Elastic constant C44 and volume per atom of crystals that contain bromine

Each row gives one of 10 crystals that contain bromine, with the elastic constant C44 and volume per atom calculated with GFN1-xTB in tblite 0.8.0.

```
crystal	structure	C44 (GPa)	volume per atom (Å³)
Cu3IBr2	P-3m1	23.2	21.5
CuAg3Br2Cl2	R-3m	19.5	21.8
Cu4Br3Cl	Pm-3m	18.6	19.1
CuAg3Br4	R-3m	17.9	23.7
Ag3Br2Cl	P-3m1	17.6	24.0
CuBr	zinc blende	16.9	24.5
Ag3IBr2	P-3m1	16.5	26.4
Cu2HgBr4	I-42m	9.7	28.4
CuBr	wurtzite	9.7	24.5
AgBr	rock salt	6.2	25.1
```

The volume per atom mostly falls as the elastic constant C44 rises across the table. Compared with CuBr (wurtzite), Ag3IBr2 has the higher elastic constant C44 (16.5 GPa against 9.7 GPa) and still the larger volume per atom (26.4 Å³ against 24.5 Å³).